Gap between filled and empty levels, substitution energy and distance to the site's neighbours of point defects in crystals that contain barium

Below are the gap between filled and empty levels, substitution energy and distance to the site's neighbours of 6 point defects in crystals that contain barium. The calculations used r2SCAN as implemented in the unnamed code.

| crystal | crystal structure | defect | gap between filled and empty levels (eV) | substitution energy (eV) | mean distance to neighbours (Å) |
|---|---|---|---|---|---|
| Ba2TiSnO6 | Fm-3m | Fe-doped, cell of 40 atoms | 0.000 | 6.813 | 1.98 |
| BaBBiS4 | P-1 | In-doped, cell of 42 atoms | 1.948 | 1.042 | 2.45 |
| BaIn2O4 | P2_1/m | Ga-doped, cell of 28 atoms | 2.771 | -0.049 | 2.08 |
| BaBiO3 | R-3 | Sn-doped, cell of 30 atoms | 0.000 | -1.975 | 2.08 |
| Ba2MgAs2 | Cmc2_1 | Sr-doped, cell of 30 atoms | 1.230 | -0.075 | 3.28 |
| BaTiO3 | R3m | Br-doped, cell of 35 atoms | 0.000 | 5.003 | 2.49 |

Knowing the substitution energy of a crystal in this table tells little about its gap between filled and empty levels. Each defect is neutral, and its energy is taken relative to the pure elements, with which atoms are exchanged.